My calculations with PET-OMat-S in UPET 0.3.1 gave the elastic constant C11, elastic constant C44, longitudinal speed of sound and maximum zone-centre phonon frequency without LO shift of the 10 crystals of space group P-3m1 shown in the table.

| crystal | C11 (GPa) | C44 (GPa) | longitudinal speed of sound (km/s) | max. phonon at Γ, no LO shift (cm⁻¹) |
|---|---|---|---|---|
| NiCuTe2 | 120.6 | 19.60 | 3.8 | 170 |
| PdPtSn2 | 132.3 | 50.57 | 3.8 | 195 |
| NiAgSb2 | 115.5 | 30.77 | 3.8 | 195 |
| NiPdBi2 | 122.0 | 40.18 | 3.4 | 198 |
| Fe2Co3Pt | 320.1 | 64.47 | 5.0 | 260 |
| Zr4NbCrN6 | 415.1 | 161.81 | 7.5 | 522 |
| HfTi2N3 | 433.9 | 168.55 | 7.3 | 542 |
| ZrTaAlC | 264.7 | 106.69 | 5.8 | 636 |
| AlWN2 | 558.1 | 201.73 | 7.4 | 699 |
| Fe2N3 | 391.7 | 90.33 | 8.2 | 1256 |

At the top of the range for maximum zone-centre phonon frequency without LO shift is Fe2N3 with 1256 cm⁻¹, and at the bottom is NiCuTe2 with 170 cm⁻¹. There is a rough trend in the table. The crystals with a higher longitudinal speed of sound usually also have a higher maximum zone-centre phonon frequency without LO shift. I noticed at least one case that does not fit. With 3.8 km/s, the longitudinal speed of sound of NiCuTe2 is higher than the 3.4 km/s of NiPdBi2, but the maximum zone-centre phonon frequency without LO shift of NiCuTe2 is lower, at 170 cm⁻¹ against 198 cm⁻¹. The mean maximum zone-centre phonon frequency without LO shift is 755 cm⁻¹ among the 4 crystals that contain nitrogen and 276 cm⁻¹ among those that do not.